Crystals of space group Cm: calculated minimum optical phonon frequency and Young's modulus

We calculated the minimum optical phonon frequency and Young's modulus of 14 crystals of space group Cm with MACE-MPA-0, using MACE, and the results are collected in the following table.

| crystal | min. optical phonon at Γ (cm⁻¹) | Young's modulus (GPa) |
|---|---|---|
| GaInBP3 | 42.26 | 78.2 |
| LuNb2AlO8 | 87.85 | 139.9 |
| Hf2Ta3WC6 | 59.52 | 548.8 |
| Si5Ge7 | 80.81 | 122.3 |
| MgZn5Se6 | 51.82 | 60.6 |
| NbSn3Se2S6 | 43.43 | 50.2 |
| Al3Cu4AgPt2 | 66.41 | 107.0 |
| Al3Ga2AsN6 | 80.82 | 113.8 |
| CoNiSnS4 | 69.35 | 60.3 |
| Lu3GaO6 | 58.19 | 88.8 |
| Ge7Sn5 | 36.58 | 59.2 |
| VSb3N5 | 38.59 | 42.3 |
| AlGa3SbAs3 | 53.66 | 75.5 |
| Al5AsP2N2 | 97.54 | 119.9 |

The highest Young's modulus in the table is that of Hf2Ta3WC6, at 548.8 GPa, whereas VSb3N5, at 42.3 GPa, has the lowest. In general, a higher minimum optical phonon frequency is accompanied by a higher Young's modulus. Not all crystals follow this pattern. The minimum optical phonon frequency is higher for Al3Ga2AsN6 (80.82 cm⁻¹) than for Hf2Ta3WC6 (59.52 cm⁻¹), whereas the Young's modulus of Al3Ga2AsN6 (113.8 GPa) is lower than that of Hf2Ta3WC6 (548.8 GPa).

The present calculations give no indication of whether every crystal considered can be synthesised. Some exist only as hypothetical structures.